Table of volume per atom, formation energy and minimum optical phonon frequency for crystals that contain gold

For 8 crystals that contain gold, the volume per atom, formation energy and minimum optical phonon frequency were calculated with WC, using SIESTA, and are collected in the table below.

| crystal | volume per atom (Å³) | formation energy (eV/atom) | min. optical phonon at Γ (cm⁻¹) |
|---|---|---|---|
| AuSn2Bi (P-3m1) | 27.52 | -0.0231 | 50.39 |
| AuPt3 (Cu3Au type) | 15.67 | 0.0632 | 124.54 |
| NaLiAu2Se2 (P4mm) | 20.16 | -0.4933 | -68.61 |
| Li2AuAsS4 (P-42m) | 20.89 | -0.4764 | 12.38 |
| InAuSn2 (P-3m1) | 26.02 | -0.0542 | 57.91 |
| CoNiAu2Sn4 (C2/m) | 19.37 | -0.1288 | 54.90 |
| NaAuCl2 (P4/mmm) | 20.82 | -1.0097 | 38.07 |
| NaAuAs (P6_3/mmc) | 22.35 | -0.2096 | 33.66 |

No crystal in the table has a minimum optical phonon frequency above that of AuPt3, which is 124.54 cm⁻¹, and none has one below that of NaLiAu2Se2, which is -68.61 cm⁻¹. Crystals with a higher formation energy tend to have a higher minimum optical phonon frequency as well, though not without exception.

Not every pair follows the tendency. Li2AuAsS4 has the higher formation energy (-0.4764 eV/atom, compared with -1.0097 eV/atom for NaAuCl2), yet its minimum optical phonon frequency is lower (12.38 cm⁻¹, compared with 38.07 cm⁻¹). Averaged over the 3 crystals that contain sodium, the minimum optical phonon frequency comes to 1.04 cm⁻¹, compared with 60.02 cm⁻¹ for the rest. In the table of phonon frequencies, a negative value marks an imaginary frequency. Such a frequency shows that the structure is not stable in this form.